## Point defects in crystals that contain arsenic: defect formation energy, maximum shift of a host atom and outward shift of the neighbours

The table lists the defect formation energy, maximum shift of a host atom and outward shift of the neighbours of 10 point defects in crystals that contain arsenic. All values were calculated with SevenNet-l3i5 in SevenNet 0.13.0.

```
crystal      crystal structure                                                       defect  defect formation energy (eV)  max. shift of a host atom (Å)  mean outward shift of neighbours (Å)
In3As2P                   P3m1                   As vacancy (site 2 of 2), cell of 23 atoms                         2.115                           1.17                                 −0.44
Al3Ga3As5N                Pmm2                   Ga vacancy (site 1 of 3), cell of 23 atoms                         2.107                           0.69                                 −0.18
AlIn3As2P2                 R3m  Al-on-As antisite (next to 1 Al and 3 In), cell of 32 atoms                         2.079                           0.18                                  0.04
Al3Ga2As2P3                 Cm   As-on-Ga antisite (next to 2 As and 2 P), cell of 30 atoms                         1.366                           0.09                                  0.05
AlGaInAs3                 P3m1                          As-on-Ga antisite, cell of 24 atoms                         1.190                           0.09                                  0.05
AlGa3Sb2As2               Pmm2            As-on-Ga antisite (site 3 of 3), cell of 32 atoms                         1.130                           0.08                                  0.07
CdSnAs2                  P-4m2                          Cd-on-As antisite, cell of 32 atoms                         1.112                           0.33                                  0.18
Al3BAs2P2                 P3m1          As vacancy (next to 1 Al and 3 B), cell of 31 atoms                         1.112                           1.19                                  0.91
AlGa3Sb3As                 R3m            Al-on-Sb antisite (site 2 of 3), cell of 32 atoms                         0.620                           0.09                                 −0.08
Ga6AsP5                   Pmm2             As-on-P antisite (site 2 of 3), cell of 24 atoms                         0.150                           0.07                                  0.07
```

At one end of the defect formation energy column stands the As vacancy in In3As2P with 2.115 eV. At the other end stands the As-on-P antisite in Ga6AsP5 with 0.150 eV. As a rule here, the outward shift of the neighbours is smaller in crystals whose defect formation energy is higher. Not every crystal fits. The As-on-Ga antisite in AlGa3Sb2As2 has the higher defect formation energy (1.130 eV, against 0.620 eV for the Al-on-Sb antisite in AlGa3Sb3As) but the larger outward shift of the neighbours (0.07 Å, against −0.08 Å). The As vacancy in Al3BAs2P2 and the As-on-P antisite in Ga6AsP5 form a further exception. For the As vacancy in Al3BAs2P2 the defect formation energy is 1.112 eV and for the As-on-P antisite in Ga6AsP5 it is 0.150 eV, so the As vacancy in Al3BAs2P2 has the higher defect formation energy. Even so, the outward shift of the neighbours of the As vacancy in Al3BAs2P2, 0.91 Å, is larger than that of the As-on-P antisite in Ga6AsP5, 0.07 Å. The defect formation energy of the As-on-Ga antisite in AlGa3Sb2As2 is 1.130 eV, close to the 1.112 eV of the As vacancy in Al3BAs2P2. The outward shift of the neighbours, however, is 0.07 Å for the As-on-Ga antisite in AlGa3Sb2As2 and 0.91 Å for the As vacancy in Al3BAs2P2. The defects carry no charge. Atoms removed or added are exchanged with the pure elements.